### Films that contain silicon: calculated electron affinity, ionisation energy and band gap

Calculations with SIESTA 5.4.2 at the LDA level yielded the electron affinity, ionisation energy and band gap reported below for 13 films that contain silicon. Prior to these calculations, all structures were relaxed with PBE.

```
crystal          crystal structure              film  electron affinity (eV)  ionisation energy (eV)  band gap (eV)
Si2GeN4(010)                P2_1/m             4.5 Å                     5.6                   6.137           0.54
CdSiO3(100)                   C2/m            20.2 Å                     5.5                   7.398           1.92
ZnSiN2(11-20)                  R3m             4.6 Å                     4.7                   5.708           1.03
Si3C(11-20)                    R3m             3.4 Å                     4.3                   5.050           0.75
Si7Ge(010)                    Cmm2   4.7 Å, H-capped                     4.2                   5.214           1.03
Si3Ge(010)                    Imm2  19.3 Å, H-capped                     4.1                   4.473           0.37
Si2Ge3Sn(11-20)               P3m1   8.2 Å, H-capped                     3.6                   4.628           1.05
SiC(110)               zinc blende  15.5 Å, H-capped                     3.5                   5.184           1.63
Si5Sn(11-20)                  P3m1   6.0 Å, H-capped                     3.5                   4.915           1.41
SiGe(11-20)                   P3m1   5.9 Å, H-capped                     3.4                   4.809           1.46
SiGe4(001)                    C2/m   5.5 Å, H-capped                     3.2                   5.266           2.07
Si2GeSn(11-20)                 R3m   4.1 Å, H-capped                     3.2                   5.105           1.92
MgSiN2(010)                 Pna2_1            13.0 Å                     2.6                   5.597           3.02
```

The largest electron affinity in the table is found for Si2GeN4(010), at 5.6 eV, and the smallest for MgSiN2(010), at 2.6 eV. A smaller band gap is mostly found in crystals whose electron affinity is larger. Not all pairs follow the trend. For CdSiO3(100), the electron affinity is larger than for Si2Ge3Sn(11-20) (5.5 eV against 3.6 eV), while the band gap of CdSiO3(100) (1.92 eV) is larger than that of Si2Ge3Sn(11-20) (1.05 eV). Si2GeN4(010) and CdSiO3(100) are almost equal in electron affinity, at 5.6 eV and 5.5 eV, but their band gaps of 0.54 eV and 1.92 eV are clearly distinct.